# Calculated shear modulus and elastic constant C13 for crystals of 5 elements

This entry records shear modulus and elastic constant C13 of 11 crystals of 5 elements. The values were calculated with SevenNet-l3i5, using SevenNet.

| crystal | shear modulus (GPa) | C13 (GPa) |
|---|---|---|
| MgZnSiGeP4 (I-4) | 29 | 58 |
| LiTaNbAgO6 (R3) | 35 | 55 |
| La2HSeSF (P-6m2) | 37 | 38 |
| ZnCdGeSnO6 (R3) | 40 | 83 |
| LaScAlBiO6 (R3) | 45 | 93 |
| MgScGa3CdO8 (R3m) | 55 | 99 |
| MgCdGeSnO6 (R3) | 60 | 68 |
| TaNb3Ge4Sn2Sb2 (I4mm) | 60 | 71 |
| TaNb3Ge4Sb2As2 (I4mm) | 63 | 106 |
| BaSrTiSnO6 (P4/mmm) | 95 | 89 |
| Zr4Ta3VC4N4 (P3m1) | 97 | 161 |

Of the crystals listed, Zr4Ta3VC4N4 had the highest elastic constant C13, 161 GPa, and La2HSeSF the lowest elastic constant C13, 38 GPa. Where the shear modulus was higher, the elastic constant C13 was mostly higher too. MgCdGeSnO6 and LaScAlBiO6 did not fit the tendency. MgCdGeSnO6 had the higher shear modulus, 60 GPa against 45 GPa, and still the lower elastic constant C13, 68 GPa against 93 GPa.